**Crystals of two elements: density, electronic permittivity and birefringence**

All values in the table below are results of calculations with PBEsol in the unnamed plane-wave code. They give the density, electronic permittivity and birefringence of 7 crystals of two elements.

| crystal | structure | density (g/cm³) | electronic relative permittivity | birefringence, extraordinary less ordinary index |
|---|---|---|---|---|
| SrO2 | I4/mmm | 4.863 | 3.4 | 0.07 |
| TiO2 | P6_222 | 2.252 | 3.6 | 0.04 |
| BN | zinc blende | 3.516 | 4.6 | 0.00 |
| MgTe | zinc blende | 3.780 | 5.6 | 0.00 |
| TiO2 | P4_2/nmc | 4.574 | 8.0 | -0.44 |
| BP | zinc blende | 3.005 | 9.3 | 0.00 |
| BAs | zinc blende | 5.253 | 9.9 | 0.00 |

The highest electronic permittivity in the table belongs to BAs, with 9.9, and the lowest to SrO2, with 3.4. Crystals with a higher electronic permittivity tend to have a lower birefringence. Of BAs and TiO2 (P4_2/nmc), it is BAs that has the higher electronic permittivity (9.9, against 8.0 for TiO2 (P4_2/nmc)). Its birefringence, however, is higher: 0.00 against -0.44. For BN 4.6, BP 9.3, BAs 9.9, in which one element moves down its group, each step brings an increase in electronic permittivity. The 3 crystals that contain boron have a mean electronic permittivity of 7.9. For the remaining crystals the mean is 5.2.